Data on ionisation energy and electron affinity for films with (010) faces

For 8 films with (010) faces, the ionisation energy and electron affinity were calculated with PBEsol using VASP and are given below. Prior relaxation of the structures used r2SCAN.

| crystal | crystal structure | film | ionisation energy (eV) | electron affinity (eV) |
|---|---|---|---|---|
| Sc2InN3(010) | Immm | 9.2 Å | 4.1 | 3.0 |
| Pb5Se2S3(010) | Immm | 12.2 Å | 4.5 | 3.4 |
| Al6SbAs3P2(010) | Cm | 18.2 Å | 5.1 | 3.9 |
| Al2GaAs3(010) | Imm2 | 18.3 Å | 5.2 | 4.3 |
| AlBN2(010) | Pmc2_1 | 20.1 Å | 5.3 | 3.1 |
| B4PN3(010) | Cm | 4.1 Å | 5.9 | 5.8 |
| HfTiS4(010) | Pc | 18.6 Å | 6.0 | 5.4 |
| CaCl2(010) | Pnnm | 16.2 Å | 7.8 | 2.6 |

Across these crystals, the electron affinity does not follow the ionisation energy in any evident way. With 5.8 eV, B4PN3(010) shows the largest electron affinity. CaCl2(010) shows the smallest, with 2.6 eV.